# Minimum optical phonon frequency and band gap for a set of crystals of space group P2/m

We calculated the minimum optical phonon frequency and band gap for 13 crystals of space group P2/m using PBE+D3(BJ) in VASP, and the results are gathered in the table.

| crystal | min. optical phonon at Γ (cm⁻¹) | band gap (eV) |
|---|---|---|
| NbSbSe4 | -37.6 | 0.0 |
| HfSnS4 | 45.0 | 0.0 |
| ZrPtSe2S2 | -124.7 | 0.4 |
| ZrPtS4 | -119.2 | 0.6 |
| ScAgI4 | 24.5 | 0.8 |
| Hf3PtS8 | 40.7 | 0.9 |
| ScAgBr4 | 34.2 | 1.3 |
| ScAgCl4 | 30.2 | 1.7 |
| MgZnI4 | 46.0 | 2.0 |
| CaCdH4O4 | 96.5 | 2.7 |
| MgZnH4O4 | 147.6 | 3.1 |
| CaZnCl4 | 55.3 | 3.8 |
| CaMgCl4 | 74.5 | 5.0 |

Of all entries, MgZnH4O4 has the highest minimum optical phonon frequency (147.6 cm⁻¹) and ZrPtSe2S2 has the lowest minimum optical phonon frequency (-124.7 cm⁻¹). Crystals with a larger band gap tend to have a higher minimum optical phonon frequency as well, though the trend has exceptions.

There are exceptions, ScAgI4 among them. Its band gap (0.8 eV) is larger than that of HfSnS4 (0.0 eV), while its minimum optical phonon frequency (24.5 cm⁻¹) is lower than that of HfSnS4 (45.0 cm⁻¹). There is also an exception in ScAgCl4 relative to Hf3PtS8. Its band gap of 1.7 eV is larger than the 0.9 eV of Hf3PtS8, but its minimum optical phonon frequency of 30.2 cm⁻¹ is lower than Hf3PtS8's 40.7 cm⁻¹. In the phonon table, a negative frequency stands for an imaginary one. An imaginary frequency means the structure is not stable in this form.